Minimum direct gap and mean nearest-neighbour distance of films that contain gallium from calculation

The following table gives the minimum direct gap and mean nearest-neighbour distance for 12 films that contain gallium. These values come from r2SCAN calculations carried out in VASP 6.6.1.

| crystal | crystal structure | film | minimum direct gap (eV) | mean nearest-neighbour distance (Å) |
|---|---|---|---|---|
| GaAlSb2(010) | Pmc2_1 | 22.5 Å | 0.905 | 2.6510 |
| Ga2In3Sb2As3(11-20) | R3m | 8.6 Å | 1.099 | 2.5795 |
| Al3Ga2Sb4P(11-20) | R3m | 8.5 Å | 1.411 | 2.5559 |
| Al2GaSb2As(010) | Imm2 | 6.4 Å | 0.667 | 2.5443 |
| Ga2InSbAs2(11-20) | P3m1 | 6.4 Å | 0.677 | 2.5277 |
| Al2GaSbAs2(100) | I-4m2 | 8.4 Å | 1.326 | 2.4783 |
| Ga3InAs2P2(010) | Cm | 4.0 Å | 2.252 | 2.3490 |
| Ga5As3P2(100) | Imm2 | 3.9 Å | 2.011 | 2.3257 |
| AgGaS2(110) | I-42d | 6.1 Å | 2.361 | 2.2832 |
| AlGaAsN(11-20) | R3m | 3.6 Å | 2.740 | 1.9636 |
| ScAl2GaO6(10-10) | P-3m1 | 8.2 Å | 3.034 | 1.8573 |
| GaSiO3(11-20) | P-31m | 9.4 Å | 3.929 | 1.7594 |

A larger minimum direct gap is, in most cases, accompanied by a smaller mean nearest-neighbour distance. The trend does not hold for GaAlSb2(010) and Al2GaSb2As(010). Although the minimum direct gap of GaAlSb2(010) is larger (0.905 eV compared with 0.667 eV), its mean nearest-neighbour distance is larger, at 2.6510 Å against 2.5443 Å. The minimum direct gap is largest for GaSiO3(11-20) (3.929 eV) and smallest for Al2GaSb2As(010) (0.667 eV).